Crystals that contain sulfur: effective electron mass and formation energy

The table lists the effective electron mass and formation energy of 10 crystals that contain sulfur, as calculated with rev-vdW-DF2 in Quantum ESPRESSO. The mean atomic mass is not a calculated result but follows from the formula.

```
crystal       structure  mean atomic mass (u)  electron mass (mₑ)  formation energy (eV/atom)
ZrS2          CdI2 type                  51.8               0.599                       -1.72
Mg2Sc2Te2S3       P-3m1                  54.4               1.870                       -1.30
ZrHfSn2Se4S4       P3m1                  79.3               0.524                       -1.01
MgPbS2              R3m                  73.9               0.547                       -0.95
Ga2SeS            P-6m2                  62.6               0.148                       -0.63
GePbS2           Pmc2_1                  86.0               0.318                       -0.52
Mo4Te6SeS            Pm                 105.0               0.544                       -0.36
Ge2SeS               Cc                  64.1               0.251                       -0.32
Ge3TeSeS           P3m1                  76.1               0.332                       -0.23
Ge8Te2Se5S           Pm                  78.9               0.224                       -0.21
```

The effective electron mass ranges from 0.148 mₑ for Ga2SeS to 1.870 mₑ for Mg2Sc2Te2S3. Where the effective electron mass is larger, the formation energy is usually lower. Ge3TeSeS does not follow this tendency. Compared with Ga2SeS, it has the larger effective electron mass (0.332 mₑ against 0.148 mₑ), but the higher formation energy (-0.23 eV/atom against -0.63 eV/atom).